# A table of density, minimum direct gap and lattice parameter a for crystals with the rock-salt structure

I ran WC calculations in Quantum ESPRESSO 7.5 for 11 crystals with the rock-salt structure, and the table below gives the density, minimum direct gap and lattice parameter a that came out of them. The mean atomic mass in the table is not a result of the calculations but follows directly from the formula.

| crystal | density (g/cm³) | minimum direct gap (eV) | a (Å) | mean atomic mass (u) |
|---|---|---|---|---|
| CaTe | 4.5 | 2.51 | 6.296 | 83.84 |
| KBr | 2.8 | 4.37 | 6.577 | 59.50 |
| SrTe | 5.0 | 2.34 | 6.595 | 107.61 |
| KCl | 2.0 | 5.15 | 6.266 | 37.27 |
| KI | 3.2 | 3.87 | 7.039 | 83.00 |
| GaN | 7.3 | 2.66 | 4.231 | 41.87 |
| MgTe | 4.9 | 2.26 | 5.917 | 75.95 |
| CsI | 3.8 | 3.97 | 7.666 | 129.91 |
| CsF | 4.8 | 5.69 | 5.958 | 75.95 |
| PbS | 7.7 | 0.16 | 5.901 | 119.63 |
| KF | 2.6 | 6.25 | 5.314 | 29.05 |

The density and the minimum direct gap broadly run against each other here, so that a higher density usually comes with a smaller minimum direct gap. CsF and KI go against the trend. With a density of 4.8 g/cm³, CsF lies above KI at 3.2 g/cm³, while its minimum direct gap is larger, at 5.69 eV against 3.87 eV.